The table below lists 12 point defects in crystals that contain gallium with their outward shift of the neighbours and maximum shift of a host atom. All of these values come from PET-OMat-S calculations run in UPET 0.3.1.

\begin{tabular}{lrrrr}
\hline
crystal & crystal structure & defect & mean outward shift of neighbours (Å) & max. shift of a host atom (Å) \\
\hline
AlGa3In2As6 & P3m1 & Ga-on-In antisite (site 1 of 2), cell of 36 atoms & -0.134 & 0.15 \\
Ga5As3P2 & R3m & As vacancy (site 2 of 3), cell of 29 atoms & -0.166 & 0.47 \\
YGa5Co & P4/mmm & Y vacancy, cell of 27 atoms & -0.135 & 0.19 \\
GaBN2 & P3m1 & B-on-Ga antisite, cell of 36 atoms & -0.225 & 0.23 \\
GaMo4Se4S4 & Cm & S vacancy (site 3 of 3), cell of 25 atoms & -0.092 & 0.10 \\
GaFe3Co4 & P4/mmm & Ga-on-Co antisite, cell of 32 atoms & 0.027 & 0.09 \\
Ga4InSb5 & R3m & Ga-on-Sb antisite (site 5 of 5), cell of 30 atoms & -0.177 & 0.26 \\
Al2Ga3InP6 & Pmm2 & P vacancy (site 6 of 6), cell of 23 atoms & -0.107 & 0.66 \\
MnGaCo2 & Heusler & Co-on-Ga antisite, cell of 32 atoms & -0.054 & 0.05 \\
AlGaInP3 & P3m1 & Ga-on-In antisite (site 2 of 2), cell of 36 atoms & -0.139 & 0.16 \\
GaIn3P4 & P-43m & In-on-Ga antisite, cell of 32 atoms & 0.147 & 0.15 \\
Al6GaSb7 & I-4m2 & Sb vacancy (site 1 of 4), cell of 27 atoms & -0.239 & 1.25 \\
\hline
\end{tabular}

If you sort by outward shift of the neighbours, the maximum shift of a host atom tends to drop as you go along. It is a tendency, not a strict rule. The P vacancy in Al2Ga3InP6 and the B-on-Ga antisite in GaBN2 go against the trend. The P vacancy in Al2Ga3InP6 has the larger outward shift of the neighbours of the two (-0.107 Å versus -0.225 Å), but its maximum shift of a host atom of 0.66 Å is larger than the 0.23 Å we get for the B-on-Ga antisite in GaBN2. There is a further exception when you compare the In-on-Ga antisite in GaIn3P4 with the Co-on-Ga antisite in MnGaCo2. The outward shift of the neighbours of the In-on-Ga antisite in GaIn3P4 is larger (0.147 Å versus -0.054 Å). Its maximum shift of a host atom is nevertheless larger, 0.15 Å against 0.05 Å for the Co-on-Ga antisite in MnGaCo2. The outward shift of the neighbours is largest for the In-on-Ga antisite in GaIn3P4 (0.147 Å) and smallest for the Sb vacancy in Al6GaSb7 (-0.239 Å).